Calculated volume per atom and band gap of crystals that contain silicon

The following table summarises calculated volume per atom and band gap for 8 crystals that contain silicon, obtained with r2SCAN+D3(BJ) in VASP.

```
crystal	structure	volume per atom (Å³)	band gap (eV)
SiC	wurtzite	10.2	2.64
ZnSiN2	P3m1	10.4	1.23
SiP	R-3m	20.2	0.66
SiGe11	P3m1	22.4	0.55
Si2Ge5Sn	P3m1	23.3	0.00
BaAuSi2Ge	I4mm	21.1	0.00
Si2Sn	P6/mmm	19.6	0.00
SiGeSn2	Pmm2	27.6	0.00
```

Comparing SiC with ZnSiN2 is instructive here: their volume per atom differs only slightly, 10.2 Å³ against 10.4 Å³, while their band gap is clearly different, 2.64 eV against 1.23 eV. In these crystals, a larger volume per atom generally goes along with a smaller band gap. A counterexample is provided by SiGe11, whose volume per atom of 22.4 Å³ is larger than the 19.6 Å³ of Si2Sn, while its band gap of 0.55 eV is larger than that of Si2Sn, which is 0.00 eV. For the 3 crystals that contain tin, the band gap averages 0.00 eV. The remaining entries average 1.02 eV.